None of the values below were measured. The maximum atomic spin moment, distance to the site's neighbours and change in volume per atom of these 17 point defects in crystals that contain iron were calculated with PBEsol in Quantum ESPRESSO.

```
crystal    crystal structure                                             defect  max. spin moment of an atom (μB)  mean distance to neighbours (Å)  change in volume (%)
LaFe4Sb12               Im-3                                             25% Ru                               0.3                             2.60                 1.839
TiVFe2                P4/mmm      25% Sc, +1% biaxial strain in the (001) plane                               0.4                             2.59                 1.226
GaFe3             Cu3Au type                                             25% Zn                               2.4                             2.54                -0.287
Fe3Ge             Cu3Au type                                           12.5% As                               2.2                             2.54                 0.145
MnFe2              CdI2 type                                           11.1% Al                               1.4                             2.52                 1.673
Mn3Fe3Si2              P-6m2                                             25% Ga                               1.6                             2.52                 1.918
MnFeNi5Pt             P4/mmm                                             20% Li                               3.3                             2.51                 0.754
Fe3Co2Ni3              P-4m2                                           16.7% Zn                               2.7                             2.51                 1.435
Fe7Co                  Im-3m                         Pd-doped, cell of 32 atoms                               2.5                             2.51                 1.960
Fe9Co7                 Pm-3m                                           11.1% Ru                               2.8                             2.48                 2.087
MnFeNi6               P4/mmm    16.7% Li, −2% biaxial strain in the (001) plane                               3.3                             2.48                 0.144
Fe2Co3Ni3              P-4m2                                           16.7% Li                               2.7                             2.47                 0.063
Rb2KFeF6               Fm-3m                         Sr-doped, cell of 40 atoms                               3.8                             2.37                -0.754
FeCo               CsCl type                          B-doped, cell of 32 atoms                               2.7                             2.28                -2.139
FeN                    I-4m2  12.5% Se, +2.4% biaxial strain in the (001) plane                               0.9                             2.24                 7.609
Sr2FeClO3             P4/nmm                                            16.7% N                               3.0                             1.71                -0.412
FeBO3                   R-3c                                           12.5% Si                               3.8                             1.69                 1.010
```

LaFe4Sb12 with 25% Ru tops the list for distance to the site's neighbours with 2.60 Å, while FeBO3 with 12.5% Si comes last with 1.69 Å. By and large, the larger the maximum atomic spin moment, the smaller the distance to the site's neighbours.

The tendency has exceptions, among them MnFeNi5Pt with 20% Li and FeN with 12.5% Se. Although the maximum atomic spin moment of MnFeNi5Pt with 20% Li is larger, at 3.3 μB against 0.9 μB, its distance to the site's neighbours is larger: 2.51 Å against 2.24 Å. The comparison of MnFeNi6 with 16.7% Li with B-doped FeCo runs against the trend as well. Although MnFeNi6 with 16.7% Li has the larger maximum atomic spin moment (3.3 μB versus 2.7 μB), the distance to the site's neighbours of MnFeNi6 with 16.7% Li, at 2.48 Å, is larger than the 2.28 Å found for B-doped FeCo.